The table lists the effective electron mass and minimum direct gap of 11 crystals that contain oxygen. All values were calculated with PBE in SIESTA. Before these calculations, the structures were relaxed with another method. That method was PBEsol.

```
crystal            structure  electron mass (mₑ)  minimum direct gap (eV)
LiHf2BiO6              I-42m                0.47                    2.301
NaLaSn2O6             P4/mmm                0.21                    2.034
Hf3SiO8                 C2/m                0.68                    2.688
LaAl2BiO6                R32                0.32                    2.770
AlHO2                   Pa-3                0.37                    5.476
LuYSi2O7                  C2                0.50                    4.908
CsLaO2              P6_3/mmc                0.53                    2.966
SrTiO3      cubic perovskite                0.54                    2.233
LaScZnO4                I4mm                0.69                    1.690
ZnCdGeSnO6                R3                0.19                    1.680
Y2ScInO6                  R3                0.49                    4.058
```

In this table, the minimum direct gap and the effective electron mass show no clear relation. The effective electron mass ranges from 0.19 mₑ for ZnCdGeSnO6 to 0.69 mₑ for LaScZnO4. LaScZnO4 and ZnCdGeSnO6 have nearly the same minimum direct gap, 1.690 eV and 1.680 eV. Their effective electron mass differs clearly, with 0.69 mₑ against 0.19 mₑ.